### Results for crystals of three elements: band gaps

The table lists the band gaps of 7 crystals of three elements, calculated with revTPSS in VASP 6.6.1. The structures used here come from an earlier relaxation with LDA. The mean atomic mass in the table is fixed by the formula of each crystal, so no calculation is needed for it.

| crystal | structure | mean atomic mass (u) | band gap (eV) |
|---|---|---|---|
| In2SbAs | R3m | 106.58 | 0.0 |
| Sc3InN | Pm-3m | 52.74 | 0.0 |
| Al2SbAs | R3m | 62.66 | 0.8 |
| ScAlN2 | Cm | 24.99 | 1.3 |
| ScInN2 | Cm | 46.95 | 1.4 |
| ScGaN2 | Cm | 35.67 | 2.0 |
| Mg5SeS4 | I4/mmm | 32.87 | 2.9 |

Along the series ScAlN2 1.3 eV, ScGaN2 2.0 eV, ScInN2 1.4 eV, where one element moves down its group, the band gap does not change in one direction throughout. There is a general trend in the table. When the mean atomic mass is higher, the band gap is in most cases smaller. Compare ScGaN2 with ScAlN2: the mean atomic mass is higher for ScGaN2 (35.67 u) than for ScAlN2 (24.99 u), while the band gap of ScGaN2 (2.0 eV) is larger than that of ScAlN2 (1.3 eV). This is an exception to the tendency. The 3 crystals that contain indium have a mean band gap of 0.5 eV. For the others, the mean is 1.8 eV.